We collect here the density of states near the Fermi level and lattice parameter a of 16 crystals of space group P6_3/mmc that contain carbon. LDA calculations in CP2K 2026.2 provide every value.

```
crystal  DOS within 0.2 eV of the Fermi level (states/eV per atom)  a (Å)
TiC                                                           0.13  3.549
Zr2TlC                                                        0.29  3.323
Zr2SnC                                                        0.38  3.318
Zr2InC                                                        0.28  3.306
Zr3C2                                                         0.21  3.271
Zr2AlC                                                        0.34  3.268
Ti2SnC                                                        0.43  3.113
Ti2InC                                                        0.30  3.082
V2SnC                                                         0.71  3.054
Ti2GeC                                                        0.38  3.030
Ti2GaC                                                        0.33  3.022
Ti2AlC                                                        0.33  3.012
V2GeC                                                         0.63  2.953
V2GaC                                                         0.55  2.884
V2AlC                                                         0.53  2.858
Cr2AlC                                                        0.76  2.787
```

The lattice parameter a ranges from 2.787 Å for Cr2AlC to 3.549 Å for TiC. Crystals with a higher density of states near the Fermi level tend to have a smaller lattice parameter a.

Compare Zr2SnC with Ti2InC: the density of states near the Fermi level of Zr2SnC, 0.38 states/eV per atom, exceeds that of Ti2InC, 0.30 states/eV per atom, yet the lattice parameter a of Zr2SnC, 3.318 Å, is larger than the 3.082 Å of Ti2InC. Down one group of the periodic table, with only one element changing, the lattice parameter a rises at each step: Ti2AlC 3.012 Å, Ti2GaC 3.022 Å, Ti2InC 3.082 Å. Averaged over the 5 crystals that contain zirconium, the lattice parameter a comes to 3.297 Å, compared with 3.031 Å for the rest.